Below are 12 tungsten-doped crystals. Their substitution energy and change in volume per atom come from calculations with PBE in VASP 6.6.1.

| crystal | crystal structure | defect | substitution energy (eV) | change in volume (%) |
|---|---|---|---|---|
| HfV2 | cubic Laves | W-doped, cell of 24 atoms | -0.5 | 0.86 |
| Ta2NbC3 | Immm | W-doped, cell of 30 atoms | 1.7 | -0.50 |
| Ta2NbN3 | P-6 | W-doped, cell of 36 atoms | 2.5 | -0.30 |
| ZrHf2C3 | P-3m1 | W-doped, cell of 24 atoms | 1.6 | -2.24 |
| Ta2NbAl9 | Fmmm | W-doped, cell of 36 atoms | 0.8 | -0.65 |
| NbAlFe2 | Heusler | W-doped, cell of 32 atoms | 0.7 | -0.45 |
| TiTaRe2 | Heusler | W-doped, cell of 32 atoms | 0.5 | 0.07 |
| Ta | bcc | W-doped, cell of 32 atoms | -0.2 | -0.41 |
| TaNb3N4 | P-6m2 | W-doped, cell of 32 atoms | 1.5 | -0.43 |
| MoN | P6_3mc | W-doped, cell of 32 atoms | 0.4 | 0.08 |
| KNbO3 | R3m | W-doped, cell of 35 atoms | 2.3 | -3.05 |
| Ba2FeMoO6 | Fm-3m | W-doped, cell of 40 atoms | -0.7 | 0.29 |

The change in volume per atom and the substitution energy tend to move in opposite directions. A crystal with a larger change in volume per atom usually has a lower substitution energy. The trend does not hold for W-doped Ta2NbN3 and W-doped Ta2NbAl9. W-doped Ta2NbN3 has a change in volume per atom of -0.30 % and W-doped Ta2NbAl9 one of -0.65 %. Still, the substitution energy of W-doped Ta2NbN3 is higher: 2.5 eV against 0.8 eV. Of all the crystals, W-doped HfV2 has the largest change in volume per atom (0.86 %). W-doped KNbO3 has the smallest change in volume per atom (-3.05 %).